This table holds the volume per atom and density for 14 crystals that contain nitrogen. None of it is measured: the numbers were computed with rev-vdW-DF2, using VASP 6.6.1. No calculation is needed for the mean atomic mass: it follows from the chemical formula.

```
crystal       structure  volume per atom (Å³)  density (g/cm³)  mean atomic mass (u)
BN              WC type                   5.9            3.488                  12.4
BN          zinc blende                   5.9            3.479                  12.4
ScAlBN3            Cmcm                   9.9            3.490                  20.8
B4PN3             P-6m2                  10.7            2.261                  14.5
NbN           rock salt                  10.7            8.312                  53.5
TaNbN2             Imm2                  10.9           11.466                  75.5
TiN2O6F2          P-3m1                  10.9            2.898                  19.1
AlB3AsN3           Imm2                  11.8            3.104                  22.0
AlInB2N4          P-6m2                  12.7            3.575                  27.4
AlIn2B3N6           P-6                  12.8            4.048                  31.1
CuC2N3             Cmcm                  13.4            2.673                  21.6
Al4In2SbN5         P3m1                  14.5            5.052                  44.1
AlGaSbN            Pmm2                  18.7            5.166                  58.1
VPbAsN             P3m1                  18.8            7.683                  86.8
```

Of all the entries, TaNbN2 has the highest density, at 11.466 g/cm³, and B4PN3 has the lowest, at 2.261 g/cm³. Where the density is higher, the mean atomic mass is usually higher too. Take BN (WC type) (density 3.488 g/cm³, mean atomic mass 12.4 u) and CuC2N3 (density 2.673 g/cm³, mean atomic mass 21.6 u). The first has the higher density, but its mean atomic mass is lower, which goes against the trend. It may look odd that CuC2N3 is less dense than BN (WC type) while its atoms are heavier. The explanation is the volume per atom: 13.4 Å³ for CuC2N3 against 5.9 Å³ for BN (WC type). Since density is mean atomic mass over volume per atom, the extra room more than makes up for the heavier atoms. BN (zinc blende) and TiN2O6F2 are another exception: BN (zinc blende) has the higher density (3.479 g/cm³ against 2.898 g/cm³), yet its mean atomic mass is lower (12.4 u against 19.1 u). The volume per atom of TiN2O6F2 is 10.9 Å³, against 5.9 Å³ for BN (zinc blende). That is why TiN2O6F2 is the less dense of the two even though its atoms are heavier, as density is mean atomic mass divided by volume per atom. The mean density is 3.349 g/cm³ among the 7 crystals that contain boron and 6.179 g/cm³ among the rest.